For 10 crystals that contain nitrogen, the table gives the estimated Vickers hardness, formation energy and elastic constant C11 obtained from PET-OMAD-S calculations in UPET 0.3.1.

\begin{tabular}{lrrr}
\hline
crystal & estimated Vickers hardness (GPa) & formation energy (eV/atom) & C11 (GPa) \\
\hline
In5As3N2 (R3m) & 3.78 & 0.0934 & 103.6 \\
In5As2P2N (R3m) & 4.16 & -0.0387 & 104.9 \\
Al2InAsN2 (I-4m2) & 6.82 & -0.4277 & 162.1 \\
Al2Ga4P3N3 (P3m1) & 8.36 & -0.4787 & 181.0 \\
Al2GaIn3N6 (P3m1) & 10.19 & -0.4983 & 256.8 \\
Al3GaIn4N8 (P3m1) & 10.54 & -0.5433 & 251.7 \\
GaInN2 (P-4m2) & 10.60 & -0.2626 & 268.1 \\
AlGaB2N4 (R3m) & 20.32 & -0.8447 & 417.0 \\
AlBN2 (P-4m2) & 25.14 & -1.0934 & 538.1 \\
B3AsN2 (I-4m2) & 31.66 & -0.3364 & 475.8 \\
\hline
\end{tabular}

Crystals with a higher estimated Vickers hardness mostly have a higher elastic constant C11 as well. The tendency does not hold for Al3GaIn4N8 and Al2GaIn3N6. Of the two, Al3GaIn4N8 has the higher estimated Vickers hardness (10.54 GPa against 10.19 GPa), while its elastic constant C11 is lower: 251.7 GPa against 256.8 GPa.